Below are 11 crystals that contain selenium. We calculated their density, band gap and mean nearest-neighbour distance with optB86b-vdW, using VASP. The mean atomic mass is taken from the formula. It is not a result of the calculations.

```
crystal      structure  density (g/cm³)  band gap (eV)  mean atomic mass (u)  mean nearest-neighbour distance (Å)
Mg5Se3S2         I-4m2            2.821            2.8                 42.26                               2.5104
MgCd5Te3Se3       P3m1            5.277            0.3                100.51                               2.7019
BaSe3             C2/m            5.393            0.0                 93.56                               2.8276
BaSe3          P-42_1m            5.597            1.0                 93.56                               2.6555
BaSe3           P4/mbm            5.827            0.9                 93.56                               2.8696
GeSb2Te2Se2      I-4m2            5.857            0.0                104.18                               2.9313
Sn2PbSe2S        P-3m1            6.546            0.0                105.77                               2.9713
InBiTeSe2          R3m            6.913            0.4                121.87                               2.8963
HfTeSe            P3m1            7.778            0.0                128.35                               2.7423
W2Se3S            P3m1            8.859            0.9                106.11                               2.5019
WTeSe           P6_3mc            9.447            0.8                130.14                               2.6155
```

As a rule, a higher density comes with a higher mean atomic mass. There may be exceptions. The trend is not strict. For BaSe3 (P-42_1m) the density is 5.597 g/cm³, for MgCd5Te3Se3 it is 5.277 g/cm³. So BaSe3 (P-42_1m) has the higher density. But the mean atomic mass of BaSe3 (P-42_1m) (93.56 u) is lower than that of MgCd5Te3Se3 (100.51 u). MgCd5Te3Se3 is less dense than BaSe3 (P-42_1m) because its atoms take up more room (31.625 Å³ against 27.756 Å³). This outweighs their higher mass. Density is mean atomic mass divided by volume per atom.